Calculations with VASP 6.6.1 at the PBEsol level yielded the volume per atom and formation energy reported below for 10 crystals that contain nickel. Unlike the other columns, the mean atomic mass was obtained from the formula rather than from the calculations.

```
crystal       structure  mean atomic mass (u)  volume per atom (Å³)  formation energy (eV/atom)
NiRh2Ru            P3m1                 91.40                  12.8                        0.07
Ni2PF              R-3m                 41.84                  10.8                       -0.70
Ni4Si3Ge             Pm                 48.96                  12.1                       -0.53
ScNiPt4            Cmmm                147.33                  16.1                       -0.51
InNi4Bi           F-43m                 93.10                  14.3                        0.06
Fe7Ni2W            Amm2                 69.21                  11.3                        0.03
Ti2NiRh          P4/mmm                 64.33                  13.7                       -0.56
CdNi2O4        I4_1/amd                 41.97                  10.8                       -0.91
ZrNi6Si3Ge3       P-6m2                 57.35                  12.6                       -0.52
In4Ni3Cu3Ag2       P3m1                 86.81                  15.1                        0.01
```

In general, a higher mean atomic mass goes along with a larger volume per atom in this set. Not all pairs follow the trend. For Fe7Ni2W, the mean atomic mass is higher than for ZrNi6Si3Ge3 (69.21 u against 57.35 u), while the volume per atom of Fe7Ni2W (11.3 Å³) is smaller than that of ZrNi6Si3Ge3 (12.6 Å³).